# Table of effective electron mass and band gap for crystals that contain gallium

For 6 crystals that contain gallium, we report the effective electron mass and band gap as obtained from calculations with SCAN, run in VASP. The geometries come from an earlier relaxation with PBEsol and were kept as they were for the present calculations. The mean atomic mass listed here follows from the formula and is therefore independent of the calculations.

```
crystal     structure  electron mass (mₑ)  mean atomic mass (u)  band gap (eV)
AlGaS3             Cm               0.564                  38.6           1.67
Al2Ga3InN6       P3m1               0.211                  38.5           1.18
ScGa2In3N6         Cm               0.143                  51.1           1.10
Ga3InN4            Pm               0.133                  47.5           1.28
Ga2InN3          P3m1               0.098                  49.4           0.72
Al2Ga5As6P        R3m               0.067                  63.1           1.09
```

Of all entries, AlGaS3 has the largest band gap, at 1.67 eV, while Ga2InN3 has the smallest band gap, at 0.72 eV. In general, the effective electron mass follows the band gap: where the band gap is larger, the effective electron mass is usually larger too. An example that runs the other way is Ga3InN4, whose band gap of 1.28 eV is larger than the 1.18 eV of Al2Ga3InN6, while its effective electron mass, 0.133 mₑ, is smaller than the 0.211 mₑ found for Al2Ga3InN6.